# Calculated minimum direct gap and minimum optical phonon frequency of crystals of three elements

The values below are minimum direct gap and minimum optical phonon frequency of 9 crystals of three elements, computed with PBEsol as implemented in VASP.

```
crystal           minimum direct gap (eV)  min. optical phonon at Γ (cm⁻¹)
Ca2SiO4 (I4/mmm)                    5.050                           194.76
ZrSnO4 (I-4m2)                      3.474                           138.46
NaSbO3 (Pnma)                       1.452                           102.57
Ga2BP3 (Imm2)                       1.035                           104.00
LiCoO2 (P6_3mc)                     1.023                            64.88
SrSiAs2 (I-42d)                     0.788                            68.70
CdSnO3 (R32)                        0.589                            80.08
Zn2TeS (P6_3mc)                     0.247                            34.00
In5As2P3 (I-4m2)                    0.148                            32.70
```

As a tendency, the minimum direct gap grows with the minimum optical phonon frequency across these crystals. Compare CdSnO3 and LiCoO2: the minimum optical phonon frequency is 80.08 cm⁻¹ for CdSnO3 and 64.88 cm⁻¹ for LiCoO2, yet the minimum direct gap of CdSnO3, 0.589 eV, is smaller than that of LiCoO2, 1.023 eV. The largest minimum direct gap in the table belongs to Ca2SiO4 (5.050 eV), the smallest to In5As2P3 (0.148 eV). A mean minimum direct gap of 2.318 eV holds for the 5 crystals that contain oxygen, and a mean of 0.554 eV for all others.